This section reports the density of states near the Fermi level and Fermi velocity of 6 crystals of space group P-6m2. The values were calculated with SIESTA 5.4.2, using PW91. The crystal structures used here had previously been relaxed with PBEsol. No calculation is involved in the mean atomic mass, which is determined by the formula.

| crystal | DOS within 0.2 eV of the Fermi level (states/eV per atom) | mean Fermi velocity (×10⁵ m/s) | mean atomic mass (u) |
|---|---|---|---|
| ZrWN2 | 0.226 | 2.9 | 75.77 |
| HfWN2 | 0.329 | 2.8 | 97.59 |
| HfMoN2 | 0.419 | 4.8 | 75.61 |
| NbMoN2 | 0.440 | 4.0 | 54.22 |
| TiWN2 | 0.467 | 2.5 | 64.93 |
| MnFe3 | 1.172 | 3.2 | 55.62 |

Of the crystals listed, MnFe3 has the highest density of states near the Fermi level, 1.172 states/eV per atom, and ZrWN2 has the lowest density of states near the Fermi level, 0.226 states/eV per atom. When the crystals are compared in pairs, the one with the higher density of states near the Fermi level usually has the lower mean atomic mass. This does not hold for HfWN2 compared with ZrWN2. With a higher density of states near the Fermi level, 0.329 states/eV per atom versus 0.226 states/eV per atom, HfWN2 nonetheless has a higher mean atomic mass, 97.59 u versus 75.77 u. For the subset of 3 crystals that contain tungsten, the average density of states near the Fermi level amounts to 0.341 states/eV per atom, whereas the other crystals average 0.677 states/eV per atom. No steady trend of the density of states near the Fermi level is observed on going down the group in TiWN2 0.467 states/eV per atom, ZrWN2 0.226 states/eV per atom, HfWN2 0.329 states/eV per atom.